Work function and density of states near the Fermi level across films with (10-10) faces

The following table covers 15 films with (10-10) faces and gives their work function and density of states near the Fermi level as calculated with PBE in SIESTA.

| crystal | crystal structure | film | work function (eV) | DOS within 0.2 eV of the Fermi level (states/eV per atom) |
|---|---|---|---|---|
| YAuSn(10-10) | P6_3mc | 8.2 Å | 4.288 | 0.495 |
| NiRu(10-10) | R-3m | 4.5 Å | 4.402 | 2.059 |
| CoRh(10-10) | R-3m | 3.8 Å | 4.473 | 1.605 |
| NiPdBi2(10-10) | P-3m1 | 14.7 Å | 4.018 | 0.753 |
| Hf2S(10-10) | P6_3/mmc | 11.7 Å | 3.439 | 0.699 |
| ZrN(10-10) | – | 8 Å, Zr at the surface | 2.655 | 0.367 |
| NbC(10-10) | NiAs type | 16.2 Å | 3.157 | 0.483 |
| Ta3W2N5(10-10) | – | 8 Å, W at the surface | 4.272 | 0.729 |
| TaN(10-10) | P-62m | 16.6 Å | 3.931 | 0.251 |
| LiTiS2(10-10) | P-3m1 | 5.9 Å | 4.549 | 0.817 |
| TaAl(10-10) | R-3m | 4.2 Å | 3.773 | 0.729 |
| CoNiTe4(10-10) | P-3m1 | 13.3 Å | 4.726 | 0.618 |
| Ni(10-10) | hcp | 8.6 Å | 4.588 | 1.864 |
| HfTi2N3(10-10) | P-3m1 | 8.0 Å | 3.704 | 0.501 |
| ZrTiN2(10-10) | R-3m | 4.5 Å | 3.430 | 0.446 |

The density of states near the Fermi level and the work function mostly increase together across the table. One exception is NiRu(10-10) compared with CoNiTe4(10-10). Its density of states near the Fermi level is higher (2.059 states/eV per atom against 0.618 states/eV per atom), while its work function is smaller (4.402 eV against 4.726 eV).

The pair of TaAl(10-10) and YAuSn(10-10) likewise runs against the trend. Although TaAl(10-10) has a higher density of states near the Fermi level (0.729 states/eV per atom, against 0.495 states/eV per atom), its work function is smaller, at 3.773 eV compared with 4.288 eV for YAuSn(10-10). For the 4 crystals that contain nickel, the work function averages 4.434 eV. The rest average 3.788 eV. At 4.726 eV, the work function of CoNiTe4(10-10) is the largest in the set. ZrN(10-10) has the smallest, 2.655 eV.